A table of density, c/a ratio and band gap for crystals of three elements

Calculated density, c/a ratio and band gap are given for 15 crystals of three elements, using PBE as implemented in the unnamed code.

| crystal | structure | density (g/cm³) | c/a | band gap (eV) |
|---|---|---|---|---|
| CoPtO2 | R-3m | 11.29 | 6.272 | 0.00 |
| LuAgTe2 | R-3m | 7.79 | 4.859 | 0.65 |
| CoPdO2 | R-3m | 7.77 | 6.231 | 0.00 |
| LiTaO3 | R3c | 7.24 | 2.682 | 3.80 |
| LiNbSe2 | P6_3/mmc | 5.83 | 3.856 | 0.60 |
| SnTeO3 | R3c | 5.58 | 2.178 | 2.45 |
| AlCr2C | P6_3/mmc | 5.35 | 4.473 | 0.00 |
| CdGeAs2 | chalcopyrite | 5.29 | 1.900 | 0.12 |
| V2AlC | P6_3/mmc | 4.87 | 4.521 | 0.00 |
| ZrSiO4 | I4_1/amd | 4.53 | 0.902 | 4.61 |
| KNbO3 | P4mm | 4.44 | 1.059 | 1.60 |
| BaHCl | P4/nmm | 4.07 | 1.645 | 3.46 |
| CaClF | P4/nmm | 2.96 | 1.781 | 5.66 |
| MgAl2C2 | P-3m1 | 2.93 | 1.718 | 1.72 |
| Na2CO3 | P6_3/mmc | 2.30 | 1.205 | 3.18 |

With 6.272, the c/a ratio of CoPtO2 is the largest in the set. At the other end, ZrSiO4 has 0.902. The data show a tendency for density to be higher where c/a ratio is larger. Compared with ZrSiO4, MgAl2C2 has a larger c/a ratio (1.718 versus 0.902) and yet a lower density (2.93 g/cm³ versus 4.53 g/cm³). Measured band gaps are usually larger than those obtained with PBE. As PBE usually overestimates volumes slightly, the densities obtained are slightly too low.